# Computed substitution energy and change in volume per atom, arsenic-doped crystals

Below are calculated values of substitution energy and change in volume per atom for 12 arsenic-doped crystals. All calculations used PBE in the unnamed code.

<table>
<tr><th>crystal</th><th>crystal structure</th><th>defect</th><th>substitution energy (eV)</th><th>change in volume (%)</th></tr>
<tr><td>GaInO3</td><td>Cm</td><td>As-doped, cell of 30 atoms</td><td>4.3</td><td>6.66</td></tr>
<tr><td>Ba3Ti2TaO9</td><td>P-3m1</td><td>As-doped, cell of 30 atoms</td><td>6.9</td><td>6.07</td></tr>
<tr><td>TaNO</td><td>P2_1/c</td><td>As-doped, cell of 24 atoms</td><td>8.3</td><td>3.88</td></tr>
<tr><td>Sr3LaSi8</td><td>R32</td><td>As-doped, cell of 24 atoms</td><td>-0.3</td><td>1.29</td></tr>
<tr><td>ZnS</td><td>P6_3mc</td><td>As-doped, cell of 36 atoms</td><td>2.5</td><td>0.84</td></tr>
<tr><td>HfTiSbP</td><td>P6_3mc</td><td>As-doped, cell of 32 atoms</td><td>0.8</td><td>0.75</td></tr>
<tr><td>LaIrGe3</td><td>I4mm</td><td>As-doped, cell of 25 atoms</td><td>-0.2</td><td>0.26</td></tr>
<tr><td>Si5Ge3</td><td>P-43m</td><td>As-doped, cell of 64 atoms</td><td>0.5</td><td>0.02</td></tr>
<tr><td>Pb4SeS3</td><td>R-3m</td><td>As-doped, cell of 32 atoms</td><td>1.7</td><td>-0.25</td></tr>
<tr><td>Si4GeSn3</td><td>P2</td><td>As-doped, cell of 32 atoms</td><td>0.0</td><td>-1.31</td></tr>
<tr><td>HfTiNi2Sn2</td><td>Pmn2_1</td><td>As-doped, cell of 24 atoms</td><td>-0.2</td><td>-1.64</td></tr>
<tr><td>AlGaBi2</td><td>Cm</td><td>As-doped, cell of 24 atoms</td><td>-0.7</td><td>-2.87</td></tr>
</table>

Of all entries, As-doped GaInO3 has the largest change in volume per atom (6.66 %). The smallest belongs to As-doped AlGaBi2 (-2.87 %). As a rule, the substitution energy is higher for the crystals whose change in volume per atom is larger. Compare As-doped Sr3LaSi8 and As-doped Pb4SeS3. The change in volume per atom is 1.29 % for As-doped Sr3LaSi8 and -0.25 % for As-doped Pb4SeS3, and the substitution energy is -0.3 eV for As-doped Sr3LaSi8 and 1.7 eV for As-doped Pb4SeS3. The crystal with the larger change in volume per atom thus has the lower substitution energy, against the tendency. Mean change in volume per atom: 5.54 % for the 3 crystals that contain oxygen, -0.32 % for the rest. All defects are neutral, and defect energies refer to atoms exchanged with the pure elements.